Crystals of two elements: Poisson's ratio and shear modulus

For 10 crystals of two elements, we calculated the Poisson's ratio and shear modulus with revPBE in SIESTA, and the results are gathered in the table below. Unlike the other columns, the mean atomic mass needs no calculation of the crystal. The formula fixes it.

```
crystal  structure  Poisson's ratio  shear modulus (GPa)  mean atomic mass (u)
SiGe3        P-4m2           0.1780                 51.3                 61.49
HfC      rock salt           0.1941                182.5                 95.25
Ba3Sr        Fm-3m           0.2069                 14.4                124.90
BaSr     CsCl type           0.2116                 13.5                112.48
TiRu     CsCl type           0.2798                107.4                 74.47
YZn      CsCl type           0.2838                 33.4                 77.14
ZnCu     CsCl type           0.3374                 53.6                 64.46
Li3Au        Fm-3m           0.3564                 11.5                 54.45
NaBr      P6_3/mmc           0.3724                  4.0                 51.45
HgO       wurtzite           0.4661                  5.7                108.29
```

Crystals with a higher shear modulus mostly have a lower Poisson's ratio, although this is a tendency rather than a strict rule. An exception appears with ZnCu and Ba3Sr. The Poisson's ratio of ZnCu is higher (0.3374, against 0.2069 for Ba3Sr), even though ZnCu has the higher shear modulus (53.6 GPa, against 14.4 GPa). Among these crystals, HgO has the highest Poisson's ratio, at 0.4661, and SiGe3 the lowest Poisson's ratio, at 0.1780.